**Volume per atom and shear modulus: crystals of three elements**

Each of the 9 crystals of three elements in this table has its volume per atom and shear modulus given, calculated with LDA in SIESTA 5.4.2.

| crystal | structure | volume per atom (Å³) | shear modulus (GPa) |
|---|---|---|---|
| InAgSe2 | I-42d | 27.017 | 13.81 |
| Cd2TeSe | R3m | 30.243 | 14.57 |
| LiInS2 | P3m1 | 21.763 | 15.57 |
| Ga2InSb3 | P3m1 | 30.099 | 25.80 |
| AlGaSe3 | R-3 | 20.575 | 29.85 |
| SnSO | Imma | 18.210 | 36.80 |
| LiGa2Rh | Heusler | 13.165 | 40.73 |
| In2CN | R-3m | 12.988 | 80.87 |
| B2PN | R3m | 8.600 | 198.04 |

- The shear modulus ranges from 13.81 GPa for InAgSe2 up to 198.04 GPa for B2PN.
- Crystals with a higher shear modulus mostly have a smaller volume per atom.
- InAgSe2 and Cd2TeSe are one counterexample. The shear modulus of Cd2TeSe (14.57 GPa) is higher than that of InAgSe2 (13.81 GPa), but the volume per atom of Cd2TeSe (30.243 Å³) is larger than that of InAgSe2 (27.017 Å³).